### Mean nearest-neighbour distance, maximum zone-centre phonon frequency without LO shift and formation energy for a set of crystals that contain gold

For 17 crystals that contain gold we calculated the mean nearest-neighbour distance, maximum zone-centre phonon frequency without LO shift and formation energy with MACE-MPA-0, running MACE, and the results are summarised below.

| crystal | mean nearest-neighbour distance (Å) | max. phonon at Γ, no LO shift (cm⁻¹) | formation energy (eV/atom) |
|---|---|---|---|
| InCoAgAu (F-43m) | 2.803 | 149.45 | 0.1548 |
| Fe9AuSn2 (Cmmm) | 2.672 | 220.49 | 0.1235 |
| CdAuSn8 (C222) | 2.934 | 124.48 | 0.0013 |
| Cu3AuSn4 (P2/m) | 2.663 | 205.37 | -0.0610 |
| InAgAu3 (P3m1) | 2.789 | 138.30 | -0.0734 |
| Na4MgAu (I422) | 3.103 | 233.32 | -0.1343 |
| AgAuPd2Sn2 (P3m1) | 2.827 | 140.88 | -0.2523 |
| Mg3GaAu3Sb (R3m) | 2.746 | 280.42 | -0.2973 |
| Al6Au5Pd (C2/m) | 2.627 | 315.42 | -0.3894 |
| Hf2Ga3Au3 (Amm2) | 2.807 | 163.09 | -0.4075 |
| Ti2CoAuGe2 (Pmn2_1) | 2.509 | 268.14 | -0.4693 |
| InAu2BiO4 (P-3m1) | 2.120 | 545.01 | -0.9484 |
| K2MnAuCl6 (P-3m1) | 2.710 | 239.56 | -1.2816 |
| AlAuSeO (P4/nmm) | 2.261 | 493.90 | -1.3202 |
| Cs2InAuCl6 (Pmn2_1) | 2.706 | 303.58 | -1.3578 |
| Zr2AuPO6 (P4/mmm) | 2.206 | 709.17 | -1.6691 |
| LiLa3Au2O6 (C2/m) | 2.085 | 597.07 | -2.5368 |

Of these crystals, Na4MgAu has the largest mean nearest-neighbour distance, at 3.103 Å, whilst LiLa3Au2O6 has the smallest mean nearest-neighbour distance, at 2.085 Å. Crystals with a larger mean nearest-neighbour distance tend to have a lower maximum zone-centre phonon frequency without LO shift. One exception is Na4MgAu, whose mean nearest-neighbour distance of 3.103 Å is larger than the 2.789 Å of InAgAu3, whilst its maximum zone-centre phonon frequency without LO shift, 233.32 cm⁻¹, is higher than 138.30 cm⁻¹.